# Calculated substitution energy and distance to the site's neighbours of germanium-doped crystals that contain phosphorus

None of the numbers below were measured. The substitution energy and distance to the site's neighbours of these 14 germanium-doped crystals that contain phosphorus were calculated with r2SCAN in the unnamed plane-wave code.

```
crystal      crystal structure                                                               defect  substitution energy (eV)  mean distance to neighbours (Å)
Th4AsP3                  Im-3m                                           Ge-doped, cell of 32 atoms                     1.543                            3.090
In3As2P                   Pmm2                                           Ge-doped, cell of 24 atoms                     1.458                            2.610
Ga2In6As7P                  Pm                                           Ge-doped, cell of 32 atoms                     1.472                            2.603
AlP                  NiAs type                                           Ge-doped, cell of 48 atoms                     1.875                            2.594
TaNbP2                    Imm2                                           Ge-doped, cell of 36 atoms                     1.852                            2.591
Ga3InP4                   Amm2                                           Ge-doped, cell of 32 atoms                     1.547                            2.459
Al7As5P2                   R3m                                           Ge-doped, cell of 42 atoms                     2.243                            2.451
InTlP2                      Cm  Ge-doped, −2% biaxial strain in the (11-20) plane, cell of 36 atoms                     1.370                            2.408
Cu3PSe4                  I-42m                                           Ge-doped, cell of 32 atoms                    −0.857                            2.390
Ca3Zn2Cu2P4              P-3m1                                           Ge-doped, cell of 33 atoms                     1.495                            2.380
Cu4SnP10                   R3m                                           Ge-doped, cell of 30 atoms                     1.287                            2.360
Ag5PS4Cl2                 Amm2                                           Ge-doped, cell of 48 atoms                     0.498                            2.224
B2PN                      P3m1                                           Ge-doped, cell of 36 atoms                     2.475                            1.962
Zn2PN3                  Cmc2_1                                           Ge-doped, cell of 36 atoms                     3.167                            1.837
```

In this set, the substitution energy does not follow the distance to the site's neighbours in any obvious way. The defects here are neutral, and their energies refer to atoms exchanged with the pure elements.